Formation energies for a set of crystals that contain silicon

The formation energies given here for 9 crystals that contain silicon are calculated values (r2SCAN, GPAW). The mean atomic mass in the table is determined by the composition alone and is not an output of the calculations.

| crystal | structure | formation energy (eV/atom) | mean atomic mass (u) |
|---|---|---|---|
| SiSn3O8 | C2 | -1.9555 | 43 |
| SrAl2Si2 | P-3m1 | -0.3638 | 40 |
| ZrTi3Si4 | Pmc2_1 | -0.8238 | 43 |
| Si5GeSnPb | Cm | 0.1953 | 67 |
| W2Si3Ge | Amm2 | -0.1793 | 87 |
| SiSn2C | P-4m2 | 0.6505 | 69 |
| Ti5V3Si8 | Cmmm | -0.4344 | 39 |
| WMoSi2C4 | P3m1 | 0.1337 | 48 |
| HfTi2SiO8 | Immm | -3.2077 | 36 |

With 0.6505 eV/atom, the formation energy of SiSn2C is the highest in the set. With -3.2077 eV/atom, that of HfTi2SiO8 is the lowest. For most pairs of crystals in the table, the one with the higher formation energy also has the higher mean atomic mass.

An exception is Si5GeSnPb: its formation energy is higher than that of W2Si3Ge (0.1953 eV/atom against -0.1793 eV/atom), yet its mean atomic mass is lower (67 u against 87 u). The mean formation energy is -1.4886 eV/atom over the 3 entries that contain titanium and -0.2532 eV/atom over all other entries. Synthesizability is not addressed by calculations of this type, and some of these crystals are hypothetical.